I have now computed minimum direct gap, layer spacing and mean nearest-neighbour distance for 10 sheets that contain selenium with PBEsol+D3(BJ), running SIESTA, and the results are collected in the following table.

```
crystal          form  minimum direct gap (eV)  layer spacing (Å)  mean nearest-neighbour distance (Å)
GaSe         3 layers                     1.41              7.837                                2.450
Ga2In2TeSe3  2 layers                     1.01              8.146                                2.535
SnSeS        2 layers                     0.76              5.626                                2.626
In4TeSe2S    2 layers                     1.19              8.295                                2.633
SnSe2        2 layers                     0.92              5.735                                2.728
HgPbTeSe     2 layers                     0.59              8.135                                2.796
Sb2As2Te5Se  2 layers                     0.49              9.567                                2.864
BiSbSe3      3 layers                     0.26              9.275                                2.864
Bi2Se3       2 layers                     0.55              9.303                                2.894
BiSbTe2Se    3 layers                     0.28              9.633                                2.974
```

The mean nearest-neighbour distance ranges from 2.450 Å for GaSe to 2.974 Å for BiSbTe2Se. On the whole, a smaller mean nearest-neighbour distance is mostly found in the crystals whose minimum direct gap is larger. The trend fails for Bi2Se3 and BiSbSe3. Bi2Se3 leads in minimum direct gap, 0.55 eV to 0.26 eV, and yet its mean nearest-neighbour distance of 2.894 Å is larger than the 2.864 Å of BiSbSe3.